**Numerical experiment: shear modulus, minimum direct gap and bulk modulus of crystals that contain caesium**

vdW-DF-C09 calculations in SIESTA supplied the shear modulus, minimum direct gap and bulk modulus of the 6 crystals that contain caesium in the following table.

```
crystal   structure  shear modulus (GPa)  minimum direct gap (eV)  bulk modulus (GPa)
CsKCdSe2      P-4m2                 6.97                     1.10               27.37
Cs2HgS      Heusler                 9.83                     1.99               25.64
Cs2HgSe     Heusler                10.77                     2.04               24.72
Cs2ClF       P4/mbm                12.17                     5.16               23.60
Cs2BrF       P4/mbm                10.17                     4.37               21.50
Cs2HgTe     Heusler                 9.46                     2.21               21.29
```

The largest minimum direct gap belongs to Cs2ClF (5.16 eV) and the smallest to CsKCdSe2 (1.10 eV). The minimum direct gap and the bulk modulus broadly run against each other: crystals whose minimum direct gap is larger mostly have a lower bulk modulus.

An exception is Cs2ClF: its minimum direct gap is larger than that of Cs2HgTe (5.16 eV against 2.21 eV), yet its bulk modulus is higher (23.60 GPa against 21.29 GPa). Averaged over the 3 crystals that contain mercury, the minimum direct gap is 2.08 eV, against 3.54 eV for the others. Down the group the minimum direct gap rises at each step: Cs2HgS 1.99 eV, Cs2HgSe 2.04 eV, Cs2HgTe 2.21 eV.